Here we report the density of states near the Fermi level and Fermi velocity for 10 elemental crystals, all calculated with HSE06 using the unnamed code. The crystal structures come from an earlier relaxation with r2SCAN.

| crystal | structure | DOS within 0.2 eV of the Fermi level (states/eV per atom) | mean Fermi velocity (×10⁵ m/s) |
|---|---|---|---|
| Pd | fcc | 1.54 | 3.698 |
| Pt | P6_3/mmc | 1.23 | 4.580 |
| Pt | fcc | 1.41 | 5.026 |
| V | bcc | 1.32 | 5.204 |
| Pt | hcp | 1.09 | 5.408 |
| Ir | fcc | 0.72 | 9.561 |
| Mo | bcc | 0.44 | 9.698 |
| W | bcc | 0.30 | 9.925 |
| Au | hcp | 0.25 | 14.876 |
| In | I4/mmm | 0.37 | 17.970 |

The table's highest density of states near the Fermi level belongs to Pd (1.54 states/eV per atom), its lowest to Au (0.25 states/eV per atom). As a rule, though not without exceptions, the Fermi velocity is lower where the density of states near the Fermi level is higher. Pt (fcc) breaks the pattern relative to Pt (P6_3/mmc). Its density of states near the Fermi level is higher (1.41 states/eV per atom against 1.23 states/eV per atom), while its Fermi velocity is higher (5.026 ×10⁵ m/s against 4.580 ×10⁵ m/s). The mean density of states near the Fermi level is 1.24 states/eV per atom among the 3 crystals that contain platinum and 0.71 states/eV per atom among the others.